## Net spin moment per atom, mean nearest-neighbour distance and density of crystals of space group Imm2

Collected below are 12 crystals of space group Imm2 and their net spin moment per atom, mean nearest-neighbour distance and density, each value the result of a PBE calculation in VASP.

\begin{tabular}{lrrr}
\hline
crystal & net moment per atom (μB) & mean nearest-neighbour distance (Å) & density (g/cm³) \\
\hline
LaNdAl2Si2 & 0.590 & 2.7089 & 4.86 \\
MnZn2Te3 & 0.833 & 2.6882 & 5.20 \\
CoIr3 & 0.678 & 2.6657 & 19.05 \\
Co3Re & 0.660 & 2.5013 & 12.92 \\
Fe2Co2Ni & 1.802 & 2.4943 & 8.51 \\
Mg2Zn2CoO5 & 0.300 & 2.1294 & 5.37 \\
ZrTiCrN3 & 0.356 & 2.1132 & 6.25 \\
CaRu2PbO6 & 0.315 & 2.0873 & 7.43 \\
Zn6CuO7 & 0.069 & 1.9912 & 5.46 \\
TaNbV2O8 & 0.333 & 1.9810 & 6.23 \\
MgCu2O3 & 0.290 & 1.9708 & 4.65 \\
TiRuGe2O8 & 0.165 & 1.9213 & 5.66 \\
\hline
\end{tabular}

Looking at net spin moment per atom alone, Fe2Co2Ni leads with 1.802 μB, and Zn6CuO7 trails with 0.069 μB. By and large, the larger the mean nearest-neighbour distance, the larger the net spin moment per atom. LaNdAl2Si2 and Fe2Co2Ni go against this tendency. LaNdAl2Si2 has the larger mean nearest-neighbour distance (2.7089 Å against 2.4943 Å), yet its net spin moment per atom is smaller than that of Fe2Co2Ni: 0.590 μB compared with 1.802 μB. Although Co3Re and Fe2Co2Ni share nearly the same mean nearest-neighbour distance (2.5013 Å and 2.4943 Å), they differ clearly in net spin moment per atom, with 0.660 μB and 1.802 μB. The 6 crystals that contain oxygen have a mean net spin moment per atom of 0.245 μB, the others one of 0.820 μB.